**Distance to the site's neighbours, change in volume per atom and substitution energy in a set of point defects in crystals that contain sulfur**

This table presents the distance to the site's neighbours, change in volume per atom and substitution energy of 10 point defects in crystals that contain sulfur. The values were computed with PBE+D3(BJ) using GPAW 26.7.0.

| crystal | crystal structure | defect | mean distance to neighbours (Å) | change in volume (%) | substitution energy (eV) |
|---|---|---|---|---|---|
| Sn4Se7S | Pm | P-doped, cell of 24 atoms | 2.62 | -3.35 | 1.64 |
| HfSeS | P3m1 | Ga-doped, cell of 24 atoms | 2.57 | -1.22 | 3.96 |
| Mo4Se5S3 | P3m1 | Sb-doped, cell of 36 atoms | 2.73 | 0.74 | 2.21 |
| PtSeS | P3m1 | Bi-doped, cell of 24 atoms | 2.77 | 3.14 | 1.23 |
| SnSeS | P3m1 | P-doped, cell of 27 atoms | 2.63 | -2.71 | 1.82 |
| WMoTeS3 | P3m1 | Fe-doped, cell of 24 atoms | 2.49 | -0.83 | 1.82 |
| W3MoS8 | Pmm2 | Sb-doped, cell of 24 atoms | 2.77 | 2.37 | 2.82 |
| WS2 | P6_3/mmc | Bi-doped, cell of 24 atoms | 2.87 | 3.89 | 3.02 |
| SnS2 | CdI2 type | Hf-doped, cell of 27 atoms | 2.57 | 0.21 | -2.82 |
| ZrHfS4 | P-3m1 | Al-doped, cell of 24 atoms | 2.45 | -2.36 | 3.15 |

As a rule, those crystals whose distance to the site's neighbours is larger also have a change in volume per atom that is larger. An exception is P-doped Sn4Se7S compared with Fe-doped WMoTeS3. Its distance to the site's neighbours is larger: 2.62 Å versus 2.49 Å. Its change in volume per atom is smaller: -3.35 % versus -0.83 %.